### Table of net spin moments per atom for crystals that contain manganese

Below you'll find 13 crystals that contain manganese with their net spin moments per atom. These are calculated values. The method was revPBE, run in FLEUR. The crystal structures had been relaxed beforehand with PBEsol, a different method from the one used here. The mean atomic mass is not a result of the calculations. It follows from the formula.

```
crystal,mean atomic mass (u),net moment per atom (μB)
MnFeRh2 (P4/mmm),79,0.000
MnSe2 (Pa-3),71,0.348
Mn3Ga (I4/mmm),59,0.404
NbMnSi2Pb2 (C2/m),103,0.546
Mn3GaN (Pm-3m),50,0.576
Mn3InN (Pm-3m),59,0.660
Mn2PtIr (C2/m),124,0.786
MnCoNi6 (Pmm2),58,1.070
MnCoNiPt (Imma),92,1.272
MnCo3Ni2Pt2 (C2/m),92,1.290
MnAu2 (I4/mmm),150,1.339
MnZn (CsCl type),60,1.397
MnSe (NiAs type),67,1.971
```

Knowing the mean atomic mass of a crystal here tells you little about its net spin moment per atom. MnSe has the largest net spin moment per atom in the table, at 1.971 μB. MnFeRh2 has the smallest, at 0.000 μB.